### Calculated band gaps of crystals of space group I-4

Using VASP with G0W0@PBE, the band gaps were calculated for 7 crystals of space group I-4, and the results are collected below. The crystal structures had been relaxed beforehand with LDA. The values of mean atomic mass derive from the composition, not from the calculations.

```
crystal    mean atomic mass (u)  band gap (eV)
ScPS4                      34.0           2.54
TiSnS4                     49.1           2.08
YInAg2Te4                 116.2           1.77
BiPS4                      61.4           1.40
Mg2SiSnN4                  31.4           3.62
Al2GaInN4                  36.8           3.48
InPS4                      45.7           3.52
```

The band gap ranges from 1.40 eV for BiPS4 to 3.62 eV for Mg2SiSnN4. The table shows mean atomic mass and band gap moving in opposite directions: where the mean atomic mass is higher, the band gap is mostly smaller. InPS4 and ScPS4 run against this tendency. The mean atomic mass of InPS4 is higher (45.7 u against 34.0 u), yet its band gap is larger (3.52 eV against 2.54 eV).